Calculated band gap, density, mean nearest-neighbour distance and formation energy of crystals that contain zinc

Calculations with PBE+D3(BJ) in CP2K 2026.2 gave the band gap, density, mean nearest-neighbour distance and formation energy of 16 crystals that contain zinc, which are listed in the table.

```
crystal            band gap (eV)  density (g/cm³)  mean nearest-neighbour distance (Å)  formation energy (eV/atom)
SrCa3Zn2N4 (Amm2)          0.682            3.938                               2.0726                      −0.745
ZnS (R3m)                  2.114            4.134                               2.3297                      −0.911
K2ZnCdO3 (P2_1)            1.024            4.296                               2.2008                      −1.318
MgZn3Si4N8 (P1)            3.428            4.416                               1.8209                      −1.011
MgZn4Se4S (Imm2)           1.482            4.606                               2.4406                      −0.809
Zn2SeS (Pmn2_1)            1.530            4.760                               2.3633                      −0.750
ZnCdSeS (R3m)              1.119            4.988                               2.4199                      −0.710
MgZn2CdTe4 (Cm)            1.096            5.163                               2.6894                      −0.547
MgZnO2 (R-3m)              2.478            5.184                               2.1261                      −2.069
Zn2BiBr (R3m)              0.000            5.645                               2.6877                      −0.149
ZnPbNCl (P3m1)             1.362            5.796                               2.1340                      −0.207
Zn3Cd3HgSe7 (R3m)          0.152            5.827                               2.5272                      −0.507
ZnHgSbI (P3m1)             0.000            6.294                               2.7411                      −0.205
ZnSe (NiAs type)           0.000            6.354                               2.6619                      −0.418
Sr2ZnBi2 (Ibam)            0.000            6.547                               3.0155                      −0.694
HgZnTe2 (P-4m2)            0.221            6.771                               2.7092                      −0.232
```

The mean band gap was 2.121 eV for the 4 crystals that contain magnesium and 0.684 eV for all other entries. In general, the mean nearest-neighbour distance was smaller where the band gap was larger. An exception appeared between MgZn4Se4S and SrCa3Zn2N4. The band gap was 1.482 eV for MgZn4Se4S and 0.682 eV for SrCa3Zn2N4, but the mean nearest-neighbour distance was 2.4406 Å and 2.0726 Å, so the mean nearest-neighbour distance of MgZn4Se4S was larger.